### A table of minimum optical phonon frequency, volume per atom and maximum zone-centre phonon frequency without LO shift for crystals of three elements

Calculations with PBE, carried out in VASP 6.6.1, give the minimum optical phonon frequency, volume per atom and maximum zone-centre phonon frequency without LO shift of the 13 crystals of three elements listed below.

```
crystal       structure  min. optical phonon at Γ (cm⁻¹)  volume per atom (Å³)  max. phonon at Γ, no LO shift (cm⁻¹)
Zn5Te3Se2         I-4m2                               41                  27.1                                   211
SrMg2Sb2          P-3m1                               72                  30.8                                   234
TaFeSb     half-Heusler                              176                  17.6                                   266
In3AsP2            Imm2                               56                  27.5                                   308
Ga3AlAs4           P3m1                               49                  23.7                                   354
CeClO            P4/nmm                              102                  19.1                                   402
Ca2NF             P-3m1                              −56                  16.1                                   503
TaVN             P4/nmm                              106                  11.7                                   536
GaInN2            P-4m2                              143                  13.8                                   589
Ce2ZrO6          I4/mmm                               28                  12.8                                   595
LaTaO4            I-4m2                             −114                  16.5                                   692
TiSnO4             Cmmm                             −140                  11.7                                   735
Rb3NbO8           I-42m                               32                  17.8                                   882
```

- On the whole, a larger volume per atom goes with a lower maximum zone-centre phonon frequency without LO shift in this table.
- For Rb3NbO8 and TaVN the tendency does not hold. With 17.8 Å³, the volume per atom of Rb3NbO8 is larger than the 11.7 Å³ of TaVN, yet its maximum zone-centre phonon frequency without LO shift, 882 cm⁻¹, is higher than 536 cm⁻¹.
- Close in volume per atom (17.6 Å³ and 17.8 Å³), the crystals TaFeSb and Rb3NbO8 are far apart in maximum zone-centre phonon frequency without LO shift, at 266 cm⁻¹ and 882 cm⁻¹.
- A mean maximum zone-centre phonon frequency without LO shift of 661 cm⁻¹ is found for the 5 crystals that contain oxygen, compared with 375 cm⁻¹ for the others.
- With 882 cm⁻¹, Rb3NbO8 shows the highest maximum zone-centre phonon frequency without LO shift of the set, whereas Zn5Te3Se2, at 211 cm⁻¹, shows the lowest maximum zone-centre phonon frequency without LO shift.

The phonon frequencies are tabulated with imaginary values given as negative numbers, so a negative entry signals that the structure is not stable in this form.